### Films with (0001) faces, calculated surface energy and mean nearest-neighbour distance

The table below gives the surface energy and mean nearest-neighbour distance of 10 films with (0001) faces, which I calculated with PET-OMat-S in UPET 0.3.1.

\begin{tabular}{lrrrr}
\hline
crystal & crystal structure & film & surface energy (J/m²) & mean nearest-neighbour distance (Å) \\
\hline
VSi2(0001) & P6\_222 & 10.5 Å & 1.980 & 2.47 \\
CrW4(0001) & R-3m & 4.5 Å & 3.579 & 2.49 \\
FeCo2(0001) & P-3m1 & 6.2 Å & 2.138 & 2.50 \\
WSi2(0001) & P6\_222 & 11.1 Å & 1.617 & 2.52 \\
Cu(0001) & hcp & 10.6 Å & 1.400 & 2.55 \\
Li3Ga2(0001) & R-3m & 4.6 Å & 0.630 & 2.60 \\
TaSiGe(0001) & P3\_212 & 6.6 Å & 1.700 & 2.62 \\
LiZn3(0001) & P6\_3/mmc & 8.7 Å & 0.698 & 2.73 \\
ScCd3(0001) & P6\_3/mmc & 7.2 Å & 0.818 & 3.07 \\
Rb3As(0001) & P6\_3/mmc & 16.3 Å & 0.146 & 3.61 \\
\hline
\end{tabular}

I see a general tendency for the surface energy to decrease as the mean nearest-neighbour distance increases. TaSiGe(0001) goes against this. Its mean nearest-neighbour distance is larger than that of Cu(0001) (2.62 Å against 2.55 Å), yet its surface energy is higher (1.700 J/m² against 1.400 J/m²). Although the mean nearest-neighbour distance of CrW4(0001) (2.49 Å) is close to that of WSi2(0001) (2.52 Å), their values of surface energy, 3.579 J/m² and 1.617 J/m², are well separated. Of all entries, Rb3As(0001) shows the largest mean nearest-neighbour distance (3.61 Å) and VSi2(0001) the smallest (2.47 Å).